Computed formation energy, volume per atom and density for crystals that contain tungsten

What follows are the calculated formation energy, volume per atom and density of 14 crystals that contain tungsten. The method was rev-vdW-DF2, and the program was VASP. The mean atomic mass comes from the formula alone, not from the calculations.

| crystal | structure | formation energy (eV/atom) | volume per atom (Å³) | density (g/cm³) | mean atomic mass (u) |
|---|---|---|---|---|---|
| WS2 | R-3m | -0.6842 | 17.728 | 7.7 | 82.7 |
| ReWS4 | P-3m1 | -0.6754 | 17.762 | 7.8 | 83.0 |
| W3SeS5 | Cm | -0.8974 | 18.450 | 7.9 | 87.9 |
| W3Se2S4 | Cm | -0.8244 | 18.863 | 8.2 | 93.1 |
| NbWSeS3 | P3m1 | -0.9825 | 19.219 | 6.5 | 75.3 |
| TiWSe2S2 | P-6m2 | -0.9426 | 19.703 | 6.4 | 75.6 |
| CrWSe4 | P-6m2 | -0.5122 | 19.733 | 7.7 | 92.0 |
| NbWSe2S2 | P-6m2 | -0.8893 | 19.843 | 7.0 | 83.1 |
| TaW3Se8 | Pmm2 | -0.6081 | 20.892 | 9.0 | 113.7 |
| W2Mo2TeSe7 | P3m1 | -0.5414 | 21.111 | 8.1 | 103.3 |
| W3SnSe8 | Imm2 | -0.3035 | 22.184 | 8.1 | 108.5 |
| WMo3Te5Se3 | Pm | -0.3583 | 23.784 | 7.8 | 112.2 |
| PtWTe2Se2 | P3m1 | -0.1238 | 24.150 | 9.1 | 132.0 |
| WMo3Te6Se2 | Cm | -0.3027 | 24.274 | 8.0 | 116.3 |

Of all the crystals here, PtWTe2Se2 has the highest formation energy, at -0.1238 eV/atom. NbWSeS3 has the lowest, at -0.9825 eV/atom. As a rule, the mean atomic mass is higher where the formation energy is higher. WS2 and W3SeS5 break the pattern. The formation energy of WS2, -0.6842 eV/atom, is higher than the -0.8974 eV/atom of W3SeS5. Even so, its mean atomic mass is lower: 82.7 u against 87.9 u.